Data set: volume per atom and elastic constant C44 of crystals of three elements

Each row holds one of 17 crystals of three elements, with its volume per atom and elastic constant C44 as calculated by PBEsol in Quantum ESPRESSO 7.5.

| crystal | volume per atom (Å³) | C44 (GPa) |
|---|---|---|
| ZnNi3C (Pm-3m) | 10.3 | 41.4 |
| FeCo2Si (Heusler) | 10.7 | 144.8 |
| SrGeO3 (cubic perovskite) | 11.0 | 148.3 |
| NaScF4 (R-3m) | 12.1 | 36.3 |
| B2AsP (P-4m2) | 12.6 | 165.5 |
| Al4PN3 (P-43m) | 12.6 | 113.3 |
| TiNb2Ru3 (P4/mmm) | 15.0 | 81.5 |
| TiVAs (P4/nmm) | 15.4 | 68.5 |
| VOsSb (half-Heusler) | 18.1 | 50.7 |
| LiInGe (half-Heusler) | 20.6 | 40.6 |
| TiPbS3 (P4mm) | 22.9 | 10.3 |
| Cu2HgBr4 (I-42m) | 26.6 | 6.7 |
| Al4Sb3As (P-43m) | 27.5 | 39.8 |
| Hg4Se3S (P-4m2) | 28.0 | 21.6 |
| K3TeF (Pm-3m) | 28.3 | 13.9 |
| Cd2TeSe (P3m1) | 31.2 | 11.6 |
| CsSnI3 (cubic perovskite) | 46.8 | 4.1 |

As a rule, though not without exceptions, the elastic constant C44 is lower where the volume per atom is larger. Compare B2AsP with ZnNi3C: B2AsP has a larger volume per atom (12.6 Å³ against 10.3 Å³), and still its elastic constant C44 is higher (165.5 GPa against 41.4 GPa). The tendency likewise fails for TiVAs and NaScF4. With 15.4 Å³, the volume per atom of TiVAs is larger than the 12.1 Å³ of NaScF4, while the elastic constant C44 of TiVAs is higher, at 68.5 GPa against 36.3 GPa. B2AsP has the highest elastic constant C44 in the table, at 165.5 GPa, and CsSnI3 has the lowest, at 4.1 GPa.